### Lattice parameter a and density for crystals of space group P4/nmm that contain antimony

I calculated the lattice parameter a and density of 12 crystals of space group P4/nmm that contain antimony with PET-OMat-S, using UPET 0.3.1, and put the results in the table below. The average atomic mass is fixed by the formula, so it doesn't depend on the calculations.

| crystal | a (Å) | mean atomic mass (u) | density (g/cm³) |
|---|---|---|---|
| Pt6SbAs | 3.96 | 171 | 16.953 |
| Hf2Sb | 4.16 | 160 | 11.863 |
| Mn2Sb | 3.96 | 77 | 7.610 |
| LaAgSb2 | 4.44 | 123 | 7.588 |
| MnCdSb2 | 4.33 | 103 | 7.342 |
| NaHgSb | 4.85 | 115 | 6.653 |
| MgScBiSb | 4.42 | 100 | 6.558 |
| MgMnSb2 | 4.26 | 81 | 6.065 |
| LaMnSbO | 4.37 | 83 | 6.000 |
| Na2LaBiSb | 4.93 | 103 | 5.508 |
| NaSnSb | 5.64 | 88 | 4.248 |
| NaMgSb | 4.67 | 56 | 3.347 |

Averaged over the 4 crystals that contain sodium, the lattice parameter a is 5.02 Å. For the rest it is 4.24 Å. As a rough trend, the entries with a higher density have a smaller lattice parameter a. I'd point to LaAgSb2 and MgMnSb2 as one exception. The density is 7.588 g/cm³ for LaAgSb2 and 6.065 g/cm³ for MgMnSb2, while the lattice parameter a is 4.44 Å for LaAgSb2 and 4.26 Å for MgMnSb2, so the lattice parameter a of LaAgSb2 is larger despite its higher density. A further case is NaHgSb against LaMnSbO. Although NaHgSb has the higher density (6.653 g/cm³ vs. 6.000 g/cm³), the lattice parameter a of NaHgSb is larger than that of LaMnSbO, 4.85 Å vs. 4.37 Å.